## Computed Fermi velocity and density of states near the Fermi level of crystals of space group R-3m

What you see in the table are the Fermi velocity and density of states near the Fermi level of 9 crystals of space group R-3m, calculated with r2SCAN+rVV10 using VASP. We took the structures as relaxed with r2SCAN and did not relax them again. Keep in mind that the mean atomic mass comes from the formula, not from the calculations.

```
crystal  mean Fermi velocity (×10⁵ m/s)  DOS within 0.2 eV of the Fermi level (states/eV per atom)  mean atomic mass (u)
CuPt                               7.98                                                        0.4                   129
GaInTe2                            8.71                                                        0.4                   110
CuAg                              12.80                                                        0.3                    86
GaInAs2                            7.74                                                        0.5                    84
Ti3W                               2.78                                                        1.7                    82
NbMoN2                             5.24                                                        0.7                    54
TiMoC2                             5.44                                                        0.3                    42
VGaO2                              3.04                                                        0.6                    38
TiVN2                              4.69                                                        0.5                    32
```

The Fermi velocity spans from 2.78 ×10⁵ m/s for Ti3W up to 12.80 ×10⁵ m/s for CuAg. If you sort by density of states near the Fermi level, the Fermi velocity tends to drop as you go along. It is a tendency, not a strict rule. CuPt and TiMoC2 go against the trend. CuPt has the higher density of states near the Fermi level of the two (0.4 states/eV per atom versus 0.3 states/eV per atom), but its Fermi velocity of 7.98 ×10⁵ m/s is higher than the 5.44 ×10⁵ m/s we get for TiMoC2.